We calculate maximum atomic spin moment and mean nearest-neighbour distance for 14 films with (010) faces with PBE, running GPAW 26.7.0, and list the results below.

```
crystal          crystal structure                     film  max. spin moment of an atom (μB)  mean nearest-neighbour distance (Å)
VO2(010)                      Pnma                    5.8 Å                             1.026                                1.783
TiVO4(010)                    Cmmm                    6.6 Å                             0.991                                1.851
VGeO4(010)                    Cmmm                   12.9 Å                             1.105                                1.871
FeCoB2(010)                   Amm2                    4.3 Å                             2.050                                1.933
La2Ni2SiC3(010)                  –   9 Å, Si at the surface                             0.063                                1.978
NbMnB2(010)                   Amm2                    9.6 Å                             2.957                                2.004
CoNiF4(010)                   Cmmm                   13.3 Å                             2.719                                2.013
MnCoP(010)                    Pnma                    6.9 Å                             3.221                                2.252
HfTi2TaSi4(010)                  –  10 Å, Ta at the surface                             0.083                                2.505
NbMn(010)                     Cmmm                   11.3 Å                             2.054                                2.573
Nb5V2Mn3(010)                    –   11 Å, V at the surface                             1.810                                2.584
Ti4GaCdSi2(010)                  –  10 Å, Cd at the surface                             0.671                                2.608
LaCeAl2Si2(010)               Imm2                    8.5 Å                             0.855                                2.677
Ti2Ta3W5(010)                    –  12 Å, Ti at the surface                             0.078                                2.735
```

We find no clear link between the maximum atomic spin moment and the mean nearest-neighbour distance for these crystals.